The mean nearest-neighbour distance and electron affinity of 13 single layers were computed in VASP 6.6.1 at the LDA level and are listed here.

```
crystal,mean nearest-neighbour distance (Å),electron affinity (eV)
Sc2SnTe4,2.903,4.8
Bi3SbSe6,2.831,5.3
BiSBr,2.807,5.2
Sn2TeSe,2.783,3.7
CdBr2,2.741,4.0
WMo2Te6,2.694,3.9
GaInTe2,2.651,4.1
ZrHfSe4,2.639,5.4
MgBr2,2.635,2.6
Zr3TeSeS4,2.581,5.4
Zr2PtSnSe8,2.569,5.3
MoS3,2.180,5.7
BN,1.438,1.5
```

The mean nearest-neighbour distance ranges from 1.438 Å for BN to 2.903 Å for Sc2SnTe4. The electron affinity and the mean nearest-neighbour distance vary here without an evident connection.